**Computed defect formation energy, outward shift of the neighbours and maximum shift of a host atom for a set of point defects in crystals that contain magnesium**

This table contains 11 point defects in crystals that contain magnesium. Their defect formation energy, outward shift of the neighbours and maximum shift of a host atom were not taken from experiment but calculated with PET-OMAD-S in UPET.

```
crystal	crystal structure	defect	defect formation energy (eV)	mean outward shift of neighbours (Å)	max. shift of a host atom (Å)
MgHfOs2C4	P4mm	Hf-on-Mg antisite, cell of 32 atoms	-2.77	-0.051	0.067
Mg3Sb2	P-3m1	Sb vacancy, −1.5% biaxial strain in the (0001) plane, cell of 44 atoms	0.83	-0.017	0.546
Li2MgSi	P-43m	Mg vacancy (next to 8 Li, 2 Mg and 4 Si), cell of 31 atoms	0.56	-0.244	1.008
K2Mg3Ga3	R3m	Mg-on-Ga antisite (next to 4 Ga and 4 K), cell of 32 atoms	-0.02	0.041	0.075
Mg2Zn2SiGeS8	C2/m	S vacancy (next to 1 Mg, 1 Si and 2 Zn), cell of 27 atoms	1.28	0.671	1.766
Mg6Te4SeS	C2/m	Mg vacancy (site 1 of 2), cell of 35 atoms	2.69	0.100	0.255
Mg2Zn2SeS3	P3m1	Se-on-S antisite (next to 3 Mg and 1 Zn), cell of 32 atoms	0.52	0.081	0.087
MgAlB4	Immm	B vacancy, cell of 23 atoms	2.39	0.117	0.161
Na4MgAu	I422	Au-on-Na antisite, cell of 24 atoms	-0.44	-0.092	1.012
LiMg2Pt	Heusler	Pt vacancy, cell of 31 atoms	2.85	0.032	0.091
MgAl2Cu	Cmcm	Al vacancy, cell of 31 atoms	1.43	-0.030	0.112
```

Of all entries, the S vacancy in Mg2Zn2SiGeS8 has the largest maximum shift of a host atom, at 1.766 Å, and the Hf-on-Mg antisite in MgHfOs2C4 the smallest, at 0.067 Å. Within this set of crystals, the maximum shift of a host atom cannot be inferred from the defect formation energy, since no clear connection between the two is present.

Only neutral defects are included, and their energies are taken relative to the pure elements with which atoms are exchanged.